Computed bulk modulus, longitudinal speed of sound and Young's modulus of selected crystals that contain oxygen

Using PET-MAD-S 1.6+D3(BJ) in UPET 0.3.1, I worked out the bulk modulus, longitudinal speed of sound and Young's modulus for 7 crystals that contain oxygen, and these calculated values make up the table below.

```
crystal,bulk modulus (GPa),longitudinal speed of sound (km/s),Young's modulus (GPa)
ZrSi3O8 (P2/m),271,10.358,434.1
MgSiO3 (R-3),207,10.084,338.7
SnO2 (Pa-3),230,7.144,303.9
HfO2 (Pa-3),256,6.263,287.6
ZnO (P4_2/mnm),140,5.754,91.7
TaAgO3 (Fd-3m),129,5.151,161.6
ZrHfMo4O16 (C2/m),31,3.805,64.2
```

The data suggest that the longitudinal speed of sound tends to increase with the Young's modulus, even if not every crystal follows this. TaAgO3 and ZnO are a case where the tendency fails, since TaAgO3 has the higher Young's modulus (161.6 GPa compared with 91.7 GPa) but a longitudinal speed of sound that is lower (5.151 km/s compared with 5.754 km/s). ZrSi3O8 comes out with the highest longitudinal speed of sound in the table, 10.358 km/s, whilst ZrHfMo4O16 has the lowest longitudinal speed of sound, 3.805 km/s.